Computed lattice parameter a and density of crystals of space group I-42d that contain arsenic

Calculations with PET-MAD-S 1.6+D3(BJ) in UPET 0.3.1 gave the lattice parameter a and density of 8 crystals of space group I-42d that contain arsenic, which are listed in the table.

```
crystal	a (Å)	density (g/cm³)
CdSnAs2	6.1163	5.7
CdGeAs2	5.9565	5.6
In2AsP	5.9729	5.2
CdSiAs2	5.8838	5.1
ZnSiAs2	5.5740	4.8
SrSiAs2	7.0563	4.4
CaSiAs2	6.7900	3.8
MgSiAs2	5.9027	3.6
```

Of all entries, SrSiAs2 had the largest lattice parameter a, at 7.0563 Å, and ZnSiAs2 the smallest, at 5.5740 Å. Knowing the lattice parameter a of a crystal here gave no clear indication of its density. CdGeAs2 and MgSiAs2 showed that a similar lattice parameter a (5.9565 Å against 5.9027 Å) need not mean a similar density: they had 5.6 g/cm³ and 3.6 g/cm³.